**Worked example: effective electron mass and band gap of crystals that contain barium**

For this exercise we take 12 crystals that contain barium and tabulate their effective electron mass and band gap, values that were calculated with r2SCAN+rVV10 using VASP. We start from structures that had already been relaxed with r2SCAN. Note that the column for the mean atomic mass comes from the formula alone and not from the calculations.

| crystal | electron mass (mₑ) | mean atomic mass (u) | band gap (eV) |
|---|---|---|---|
| BaCaHf2O6 (I-42m) | 0.826 | 63 | 4.68 |
| Ba3MgNb2O9 (P-3m1) | 0.786 | 51 | 3.25 |
| Ba2ZrTiO6 (P4/mmm) | 0.668 | 51 | 2.66 |
| Ba2ZrPbO6 (Fm-3m) | 0.373 | 67 | 2.66 |
| BaHfAl2O6 (P4/mmm) | 0.574 | 47 | 2.48 |
| Ba3ZrTi2O9 (Cmmm) | 0.683 | 50 | 2.47 |
| BaSr2Ti3O9 (P4/mmm) | 0.614 | 40 | 2.22 |
| Ba3TiSn2O9 (P4/mmm) | 0.265 | 56 | 2.08 |
| Ba2ZrPbO6 (P4/mmm) | 0.302 | 67 | 1.82 |
| Ba3Ti2PbO9 (Cmmm) | 0.471 | 57 | 1.73 |
| BaAg2S2 (I4/mmm) | 0.220 | 83 | 1.33 |
| BaCu2S2 (I4/mmm) | 0.278 | 66 | 0.71 |

The band gap ranges from 0.71 eV for BaCu2S2 up to 4.68 eV for BaCaHf2O6. Broadly speaking, the crystals with a larger band gap are also those with a larger effective electron mass, though the link is a tendency rather than a rule. Ba2ZrPbO6 (Fm-3m) and BaSr2Ti3O9 go against this tendency. Ba2ZrPbO6 (Fm-3m) has the larger band gap (2.66 eV against 2.22 eV), yet its effective electron mass is smaller: 0.373 mₑ against 0.614 mₑ. We find another departure from the pattern in Ba3TiSn2O9 and Ba3Ti2PbO9. With 2.08 eV, the band gap of Ba3TiSn2O9 is larger than the 1.73 eV of Ba3Ti2PbO9, and yet the effective electron mass of Ba3TiSn2O9, 0.265 mₑ, is smaller than that of Ba3Ti2PbO9, 0.471 mₑ.